**Table of net spin moment per atom, formation energy and volume per atom for crystals that contain chromium**

Calculated with PBE in VASP, the net spin moment per atom, formation energy and volume per atom of 18 crystals that contain chromium are set out below. Mean atomic masses are taken from the formulae and do not come from the calculations.

\begin{tabular}{lrrrrr}
\hline
crystal & structure & mean atomic mass (u) & net moment per atom (μB) & formation energy (eV/atom) & volume per atom (Å³) \\
\hline
Cr2TlAu3Pb10 & C2 & 186 & 0.00 & 0.137 & 27.5 \\
Cr2Re5W8 & P4\_2/mnm & 167 & 0.17 & 0.114 & 15.6 \\
Cr3Ga4Pt9 & P4/mmm & 137 & 0.24 & -0.415 & 15.0 \\
Cr2MoSn6 & C222 & 101 & 0.57 & 0.322 & 20.7 \\
CrPtSi & Pnma & 92 & 0.00 & -0.458 & 14.5 \\
ZrCrGe2 & Immm & 72 & 0.04 & -0.455 & 16.1 \\
Y3CrCu5 & R-3 & 71 & 0.41 & -0.095 & 18.6 \\
TiCr2Ga6 & C222 & 63 & 0.58 & -0.002 & 15.9 \\
Zr2HfCrN4 & P4mm & 59 & 0.35 & -1.413 & 11.4 \\
Ca3Cr4Ga4 & I-43m & 55 & 0.00 & 0.007 & 20.8 \\
Zr2Cr2Fe2Si5 & Ibam & 49 & 0.00 & -0.546 & 13.6 \\
Cr2Ni21B6 & Fm-3m & 48 & 0.24 & -0.210 & 9.8 \\
CrRuCN & R3m & 45 & 0.35 & 0.273 & 9.7 \\
MnCrS4 & Cmmm & 39 & 0.83 & -0.392 & 17.4 \\
NbCrO4 & Cmmm & 35 & 0.50 & -2.373 & 11.0 \\
Ti3CrN4 & P-6m2 & 31 & 0.21 & -1.149 & 9.4 \\
Cr2B2C & Cmcm & 28 & 0.00 & -0.099 & 7.8 \\
CrB2C2 & Pnnm & 20 & 0.00 & -0.029 & 8.0 \\
\hline
\end{tabular}

The values of volume per atom span the interval between Cr2B2C, with 7.8 Å³, and Cr2TlAu3Pb10, with 27.5 Å³. On the whole, a higher mean atomic mass goes with a larger volume per atom. Cr3Ga4Pt9 is an exception: its mean atomic mass is higher than that of Ca3Cr4Ga4 (137 u against 55 u), yet its volume per atom is smaller (15.0 Å³ against 20.8 Å³). The 3 crystals that contain carbon have a mean volume per atom of 8.5 Å³, against 15.8 Å³ for the rest.